Density of states near the Fermi level and work function for a set of films that contain germanium

For 6 films that contain germanium we computed the density of states near the Fermi level and work function at the r2SCAN level in GPAW 26.7.0. The results are given in the following table. For the structures, we relied on a prior relaxation with LDA.

| crystal | crystal structure | film | DOS within 0.2 eV of the Fermi level (states/eV per atom) | work function (eV) |
|---|---|---|---|---|
| Si2GeC(11-20) | R3m | 10.0 Å | 0.264 | 4.6 |
| PtIrGe2(010) | Pmn2_1 | 11.0 Å | 0.461 | 4.9 |
| Ti2Al3Ge(001) | – | 12 Å, Ge at the surface | 0.475 | 3.8 |
| TiSiGe(010) | C2/c | 8.3 Å | 0.491 | 4.5 |
| Hf10Si3Ge2(101) | – | 10 Å, Ge at the surface | 0.526 | 3.5 |
| HfGe2(001) | Cmcm | 3.7 Å | 0.716 | 4.4 |

For the work function, the range runs from 3.5 eV for Hf10Si3Ge2(101) up to 4.9 eV for PtIrGe2(010). Crystals with a higher density of states near the Fermi level tend to have a smaller work function, though not in every case. For PtIrGe2(010) against Si2GeC(11-20) it works the other way: the higher density of states near the Fermi level belongs to PtIrGe2(010) (0.461 states/eV per atom against 0.264 states/eV per atom), but the work function of PtIrGe2(010) is larger (4.9 eV against 4.6 eV).